Results for crystals that contain cobalt: Debye temperature and longitudinal speed of sound

Each of the 13 crystals that contain cobalt in the table has its Debye temperature and longitudinal speed of sound listed, as calculated with SevenNet-0 in SevenNet 0.13.0.

```
crystal                elastic Debye temperature (K)  longitudinal speed of sound (km/s)
In6CoCu2Au3 (P2/m)                             150.7                                 3.2
CoSb3 (Im-3)                                   190.4                                 3.8
FeCoNiPt (Pmmm)                                268.4                                 3.7
TiCoSb (half-Heusler)                          276.3                                 4.6
TaCo2Ir (P4/mmm)                               282.4                                 4.5
Fe3Co3Pb2C2 (Pmmm)                             306.0                                 4.4
Co4RuMo3 (C2)                                  327.1                                 5.7
CoNiSiGe (Pmn2_1)                              342.7                                 5.5
CdCoSn2O6 (R3)                                 350.8                                 5.4
Mn2Co3Ni3 (P4mm)                               353.0                                 4.5
TiTaCo9Mo (P4mm)                               356.9                                 5.3
Al2Co (CdI2 type)                              359.4                                 6.8
Co2NiPt (Pmmm)                                 360.9                                 5.3
```

There is a tendency for the Debye temperature to be higher in crystals whose longitudinal speed of sound is higher. Co4RuMo3 and TiTaCo9Mo go against this. The longitudinal speed of sound is 5.7 km/s for Co4RuMo3 and 5.3 km/s for TiTaCo9Mo, while the Debye temperature is 327.1 K for Co4RuMo3 and 356.9 K for TiTaCo9Mo, so Co4RuMo3 has the lower Debye temperature despite its higher longitudinal speed of sound. We find a further exception in CoNiSiGe and Co2NiPt. Here CoNiSiGe has the higher longitudinal speed of sound, 5.5 km/s versus 5.3 km/s, while its Debye temperature of 342.7 K is lower than the value of 360.9 K for Co2NiPt.